For 10 crystals of the CdI2 type, the Fermi velocity, lattice parameter c and volume per atom were calculated in SIESTA 5.4.2 with WC. The results are tabulated here. Mean atomic mass is taken from the formula, not from the calculations.

| crystal | mean atomic mass (u) | mean Fermi velocity (×10⁵ m/s) | c (Å) | volume per atom (Å³) |
|---|---|---|---|---|
| Mo2C | 68.0 | 6.3 | 4.63 | 12.4 |
| CaSi2 | 32.1 | 6.6 | 4.82 | 21.1 |
| NaGe2 | 56.1 | 5.0 | 5.02 | 23.8 |
| MnCo2 | 57.6 | 2.9 | 5.95 | 10.1 |
| Ga2Cu | 67.7 | 10.9 | 6.01 | 14.9 |
| Fe2Ni | 56.8 | 3.1 | 6.18 | 11.1 |
| Al2Ga | 41.2 | 13.6 | 7.02 | 16.6 |
| GaSi2 | 42.0 | 12.5 | 7.33 | 16.0 |
| Al2In | 56.3 | 13.2 | 7.47 | 19.8 |
| GaIn2 | 99.8 | 13.2 | 7.98 | 23.9 |

Al2Ga has the highest Fermi velocity in the table (13.6 ×10⁵ m/s), and MnCo2 has the lowest Fermi velocity (2.9 ×10⁵ m/s). A larger lattice parameter c mostly goes with a higher Fermi velocity in this table.

MnCo2 has a larger lattice parameter c than Mo2C (5.95 Å against 4.63 Å). Its Fermi velocity is nevertheless lower: 2.9 ×10⁵ m/s against 6.3 ×10⁵ m/s. Fe2Ni compared with CaSi2 is an exception too. Although the lattice parameter c of Fe2Ni is larger (6.18 Å against 4.82 Å), its Fermi velocity is lower: 3.1 ×10⁵ m/s against 6.6 ×10⁵ m/s. Averaged over the 4 crystals that contain gallium, the Fermi velocity is 12.6 ×10⁵ m/s. Averaged over the others, it is 6.2 ×10⁵ m/s.